**Table of transverse speed of sound and elastic constant C11 for crystals that contain sulfur**

Each of the 12 crystals that contain sulfur in the table was calculated with Stillinger-Weber in LAMMPS, and the rows give the resulting transverse speed of sound and elastic constant C11.

| crystal | transverse speed of sound (km/s) | C11 (GPa) |
|---|---|---|
| ZnCd5Se4S2 (P3m1) | 2.5 | 109 |
| Zn6SeS5 (P-4m2) | 2.4 | 115 |
| Zn4CdSeS4 (R3m) | 2.7 | 127 |
| Zn3Cd2Te2S3 (R3m) | 2.5 | 140 |
| Cd6SeS5 (P-4m2) | 2.8 | 115 |
| Cd6TeSe3S2 (P3m1) | 2.4 | 94 |
| Zn5Te2Se2S (R3m) | 2.6 | 155 |
| Cd4TeS3 (P3m1) | 2.5 | 101 |
| Hg4TeS3 (P-4m2) | 1.6 | 82 |
| Hg5TeSe2S2 (I-4m2) | 1.5 | 77 |
| Hg4Te2SeS (P3m1) | 1.4 | 70 |
| Zn3TeSeS (P3m1) | 2.7 | 163 |

The elastic constant C11 and the transverse speed of sound move mostly in the same direction: a higher elastic constant C11 usually goes with a higher transverse speed of sound. The elastic constant C11 of Zn5Te2Se2S is higher than that of Cd6SeS5, 155 GPa compared with 115 GPa, and still its transverse speed of sound is lower: 2.6 km/s for Zn5Te2Se2S, 2.8 km/s for Cd6SeS5. A mean transverse speed of sound of 1.5 km/s is found for the 3 crystals that contain mercury, compared with 2.6 km/s for all others.

Whether each of these crystals can actually be made is not something these calculations answer. Some of them exist only on paper.